The table below lists the bulk modulus, mean nearest-neighbour distance, Debye temperature and elastic constant C44 of 12 crystals of three elements, all calculated with PBEsol in VASP.

```
crystal                    bulk modulus (GPa)  mean nearest-neighbour distance (Å)  elastic Debye temperature (K)  C44 (GPa)
CoRuSi (half-Heusler)                  221.50                               2.3537                         332.88         42
VAlCo2 (Heusler)                       215.99                               2.4611                         577.46        138
NbPdSi (P-62m)                         212.74                               2.5013                         474.60        130
ZnCd2N2 (I4/mmm)                       110.58                               2.0640                         272.59         15
Ga4InP5 (R3m)                           80.17                               2.3664                         395.60         41
MgZnSe2 (P6_3mc)                        55.21                               2.4743                         250.30         16
CsCaF3 (cubic perovskite)               53.89                               2.4351                         333.33         23
Sr4SeS3 (Pm-3m)                         50.98                               3.0184                         315.61         25
K2NiF6 (Fm-3m)                          23.54                               2.0255                         265.46         13
K4SnS4 (P-43m)                          19.10                               2.7563                         205.46          8
K3IBr2 (P-6m2)                          14.03                               3.3358                         147.64          8
K2PtI4 (P4/mmm)                          9.94                               2.8956                         104.27          4
```

On the whole, the elastic constant C44 goes up with the bulk modulus: where the bulk modulus is higher, the elastic constant C44 tends to be higher too. Not every pair fits. ZnCd2N2 has a bulk modulus of 110.58 GPa and Sr4SeS3 one of 50.98 GPa, so the bulk modulus of ZnCd2N2 is higher, but the elastic constant C44 of ZnCd2N2 is lower: 15 GPa, compared with 25 GPa for Sr4SeS3. The bulk modulus spans from 9.94 GPa for K2PtI4 to 221.50 GPa for CoRuSi. Among the crystals that contain potassium, 4 in all, the mean bulk modulus is 16.65 GPa, while the remaining crystals average 125.13 GPa.